We calculated the minimum direct gaps of 8 crystals of space group R3m. The method was PBEsol+SOC. The calculations ran in GPAW. The atomic positions and cells had already been relaxed with PBEsol. Unlike the other values, the mean atomic mass is fixed by the formula.

```
crystal    mean atomic mass (u)  minimum direct gap (eV)
Li3VTe3S                  60.83                     1.14
BaTiO3                    46.64                     2.48
GaAlP2                    39.66                     1.82
KNbO3                     36.00                     2.93
Li3NbTe3S                 66.07                     1.88
Li3SbTe3S                 69.68                     0.29
LiNbO3                    29.57                     3.60
NaNbO3                    32.78                     3.16
```

Compare the minimum direct gap with the mean atomic mass. Where the minimum direct gap is larger, the mean atomic mass tends to be lower. Compare BaTiO3 with GaAlP2. BaTiO3 has a minimum direct gap of 2.48 eV, GaAlP2 one of 1.82 eV. Still, BaTiO3 has a higher mean atomic mass, with 46.64 u against 39.66 u. No crystal in the table has a minimum direct gap above that of LiNbO3, which is 3.60 eV. No crystal has one below that of Li3SbTe3S, which is 0.29 eV.